This table covers density of states near the Fermi level, mean nearest-neighbour distance, band gap and work function for 10 films with (100) faces that contain zinc. The numbers come from calculations. They were run in VASP with PBE.

```
crystal	crystal structure	film	DOS within 0.2 eV of the Fermi level (states/eV per atom)	mean nearest-neighbour distance (Å)	band gap (eV)	work function (eV)
ZnAuGe2(100)	Pmn2_1	8.0 Å	0.338	2.5847	0.000	4.6
Mg4ZnPd(100)	C2/m	10.1 Å	0.346	2.7746	0.000	3.4
ZnAl4Cu(100)	I422	9.3 Å	0.403	2.5227	0.000	4.1
MgZn(100)	–	8 Å, Mg at the surface	0.406	2.7649	0.000	3.5
Zn2Al5(100)	C2/m	4.7 Å	0.427	2.7056	0.000	4.1
La3ZnAl2Ga3(100)	–	13 Å, Zn at the surface	0.935	2.8486	0.000	3.1
ZnPd2Pt2(100)	–	8 Å, Zn at the surface	1.175	2.6433	0.000	4.7
Zr10Zn3Au2(100)	–	8 Å, Au at the surface	1.176	2.8915	0.000	3.6
Zr2Zn(100)	I4/mmm	8.2 Å	1.192	2.9223	0.000	3.5
Zr10Zn3Cu2(100)	–	8 Å, Cu at the surface	1.201	2.8655	0.000	3.6
```

The top value of the mean nearest-neighbour distance belongs to Zr2Zn(100): 2.9223 Å. The bottom value belongs to ZnAl4Cu(100): 2.5227 Å. Compare the density of states near the Fermi level with the mean nearest-neighbour distance. Crystals with a higher density of states near the Fermi level mostly have a larger mean nearest-neighbour distance too. This is a tendency, not a rule. An exception is ZnPd2Pt2(100) compared with Mg4ZnPd(100). Its density of states near the Fermi level is higher: 1.175 states/eV per atom versus 0.346 states/eV per atom. Its mean nearest-neighbour distance is smaller: 2.6433 Å versus 2.7746 Å.